### Results for point defects in crystals that contain nitrogen: density of states near the Fermi level and outward shift of the neighbours

For 6 point defects in crystals that contain nitrogen, the density of states near the Fermi level and outward shift of the neighbours were computed at the PBEsol level in the unnamed plane-wave code and are listed here.

| crystal | crystal structure | defect | DOS within 0.4 eV of the Fermi level (states/eV per atom) | mean outward shift of neighbours (Å) |
|---|---|---|---|---|
| AlGaPN | R3m | N-on-P antisite, cell of 52 atoms | 0.15 | -0.281 |
| Hf4TiC2N3 | R3m | Ti-on-Hf antisite (site 1 of 4), cell of 30 atoms | 0.24 | -0.049 |
| ZrHf3N4 | Pm-3m | Hf-on-Zr antisite, cell of 32 atoms | 0.29 | -0.030 |
| ZrHfTi2N4 | C2/m | Zr vacancy, cell of 31 atoms | 0.32 | 0.038 |
| Zr5HfN6 | P2/m | N vacancy (site 2 of 4), cell of 23 atoms | 0.32 | 0.046 |
| WN | P6_3/mmc | W vacancy (site 1 of 2), cell of 31 atoms | 0.33 | 0.019 |

The largest outward shift of the neighbours in the table was found for the N vacancy in Zr5HfN6, at 0.046 Å. The smallest outward shift of the neighbours was that of the N-on-P antisite in AlGaPN, at -0.281 Å. On the whole, the density of states near the Fermi level tended to be higher where the outward shift of the neighbours was larger. Comparing the N vacancy in Zr5HfN6 with the W vacancy in WN gave an exception. The N vacancy in Zr5HfN6 had a larger outward shift of the neighbours, 0.046 Å against 0.019 Å, and still a density of states near the Fermi level that was lower, 0.32 states/eV per atom against 0.33 states/eV per atom. The mean outward shift of the neighbours was 0.018 Å among the 3 crystals that contain zirconium and -0.104 Å among the rest.